**Results for crystals of space group R-3m: bulk modulus and shear modulus**

This table covers 17 crystals of space group R-3m. Their bulk modulus and shear modulus come from PET-OMat-S calculations run in UPET. The mean atomic mass comes from the chemical formula, not from the calculations.

```
crystal     mean atomic mass (u)  bulk modulus (GPa)  shear modulus (GPa)
NiIrSi4                       61               157.2                 33.2
Ta2CrC2                       88               227.0                127.0
ScVC2                         30               221.1                152.7
Hf3Nb2N5                      79               262.3                122.2
HfNbGe2                      104               132.2                 38.1
Zr2Rh3Mo                      98               191.2                 68.7
In2FeCu4W                     90               131.7                 30.0
Ge4SnSe3S2                    71                54.2                 30.8
NbNiSi4                       44               138.7                 68.5
Li2ScTaRh4                    81               140.9                 52.0
TiW4                         157               251.8                 88.1
AuPO2                         65               112.1                 29.0
YAl4N5                        27               209.2                140.1
CuIr                         128               227.3                 93.1
Sn5Bi                        134                33.6                  9.4
Al8Ge5B                       42                60.9                 14.7
FeNi6Pt                       75               193.7                 89.7
```

Of all entries, ScVC2 reaches the highest shear modulus (152.7 GPa) and Sn5Bi the lowest (9.4 GPa). Where the bulk modulus is higher, the shear modulus is usually higher too. TiW4 and YAl4N5 run against this tendency: TiW4 has the higher bulk modulus (251.8 GPa against 209.2 GPa), yet its shear modulus is lower, 88.1 GPa against 140.1 GPa. The comparison of Hf3Nb2N5 with ScVC2 gives one more exception. Although Hf3Nb2N5 has the higher bulk modulus (262.3 GPa against 221.1 GPa), its shear modulus is lower than that of ScVC2 (122.2 GPa against 152.7 GPa). Split by whether they contain germanium, the crystals differ in mean shear modulus: 27.9 GPa for those 3, 78.8 GPa for the others.

Such calculations leave open whether all of these crystals can be made. A few exist only on paper.